## Mean nearest-neighbour distance, density and band gap for a set of crystals that contain barium

For 6 crystals that contain barium we calculated the mean nearest-neighbour distance, density and band gap with LC-ωPBE, running the unnamed code, and the results are summarised below. The mean atomic mass column is derived from the formula and is not a result of the runs.

| crystal | mean atomic mass (u) | mean nearest-neighbour distance (Å) | density (g/cm³) | band gap (eV) |
|---|---|---|---|---|
| BaSrLi2Bi2 (P-3m1) | 109.46 | 3.0690 | 5.956 | 4.929 |
| BaCaLi2Bi2 (P-3m1) | 101.54 | 3.0327 | 5.894 | 4.517 |
| Ba2SrCaLi4Bi4 (C2/m) | 105.50 | 3.0298 | 5.932 | 4.651 |
| Ba2ZrPdO6 (Fm-3m) | 56.83 | 2.1709 | 7.051 | 8.422 |
| Ba2LaNbO6 (C2/m) | 60.25 | 2.1692 | 6.261 | 10.095 |
| BaSrZrPdO6 (F-43m) | 51.86 | 2.1524 | 6.590 | 8.601 |

Crystals with a larger band gap tend to have a higher density as well. One exception is Ba2LaNbO6, whose band gap of 10.095 eV is larger than the 8.422 eV of Ba2ZrPdO6, whilst its density, 6.261 g/cm³, is lower than 7.051 g/cm³. The highest density belongs to Ba2ZrPdO6 (7.051 g/cm³), the lowest density to BaCaLi2Bi2 (5.894 g/cm³). Of the crystals listed, 3 contain oxygen. Their mean density is 6.634 g/cm³, compared with 5.927 g/cm³ for the rest.